Surface energy and work function across films with (001) faces

Using VASP at the PBEsol level, we have calculated the surface energy and work function of 12 films with (001) faces, and the table below sets them side by side.

```
crystal        crystal structure    film  surface energy (J/m²)  work function (eV)
VF2(001)                  rutile   4.9 Å                    1.1                2.80
Ni2RuSi6(001)               Immm  11.6 Å                    1.8                5.07
MgAlPt2(001)                P2_1   5.0 Å                    1.4                4.15
ScP(001)               rock salt  10.5 Å                    0.9                4.45
MoSi(001)                  P2_13   4.8 Å                    2.3                4.69
Ni2Pt(001)                  Immm   7.7 Å                    2.3                4.66
In(001)                    I-43d   9.0 Å                    0.5                3.91
CoO(001)               rock salt   8.4 Å                    0.6                4.51
ScN(001)               rock salt   9.0 Å                    1.3                3.55
IrSn4(001)                  Ccce  12.6 Å                    1.1                4.33
CdSe(001)              rock salt  14.2 Å                    0.3                5.00
TiB(001)                    Pnma   4.5 Å                    3.3                3.90
```

In the table, Ni2RuSi6(001) has the largest work function and VF2(001) the smallest, with values of 5.07 eV and 2.80 eV respectively. The surface energy does not appear to follow the work function in any clear way across this table. With 5.07 eV and 5.00 eV, Ni2RuSi6(001) and CdSe(001) hardly differ in work function, and yet the surface energy of Ni2RuSi6(001), 1.8 J/m², is clearly distinct from that of CdSe(001), 0.3 J/m².